The following values of the maximum atomic spin moments refer to 6 crystals of space group Im-3m and were obtained from LDA (VWN) calculations performed with FLEUR MaX-R8.1. All structures used here were previously relaxed with PBEsol. The mean atomic mass in the table is not a result of the calculations but follows directly from the chemical formula.

| crystal | mean atomic mass (u) | max. spin moment of an atom (μB) |
|---|---|---|
| MnZn4 | 63.29 | 2.57 |
| Fe7Co | 56.23 | 2.31 |
| PtRu7 | 112.82 | 0.00 |
| Fe7W | 71.84 | 2.36 |
| Fe7Mo | 60.86 | 2.33 |
| Fe7Ru | 61.50 | 2.25 |

Within this table, the maximum atomic spin moment and the mean atomic mass show no clear relation to each other.